The minimum direct gaps given here for 12 crystals of space group I-4 are results of MS2 calculations carried out with GPAW 26.7.0. Relaxation of the crystal structures had been carried out with r2SCAN in advance. Mean atomic masses are taken from the chemical formula and are not results of the calculations.

| crystal | mean atomic mass (u) | minimum direct gap (eV) |
|---|---|---|
| AlGaAg2Se4 | 78.54 | 1.16 |
| GaPO4 | 27.45 | 5.52 |
| Na2HgI4 | 107.74 | 2.70 |
| Li2HgI4 | 103.15 | 2.53 |
| In2CuAgTe4 | 113.93 | 0.25 |
| Al2CuAgTe4 | 91.97 | 1.47 |
| AlGaAg2S4 | 55.09 | 1.87 |
| AlPO4 | 20.33 | 6.28 |
| Ag2HgI4 | 131.99 | 1.51 |
| AlGaAg2Te4 | 102.86 | 1.01 |
| VBO4 | 20.96 | 3.22 |
| BPO4 | 17.63 | 8.34 |

The minimum direct gap ranges from 0.25 eV for In2CuAgTe4 to 8.34 eV for BPO4. Crystals with a higher mean atomic mass tend to have a smaller minimum direct gap.

An exception is Na2HgI4: its mean atomic mass is higher than that of AlGaAg2Se4 (107.74 u against 78.54 u), yet its minimum direct gap is larger (2.70 eV against 1.16 eV). The series BPO4 8.34 eV, AlPO4 6.28 eV, GaPO4 5.52 eV follows one element down its group, and the minimum direct gap is lower at each step.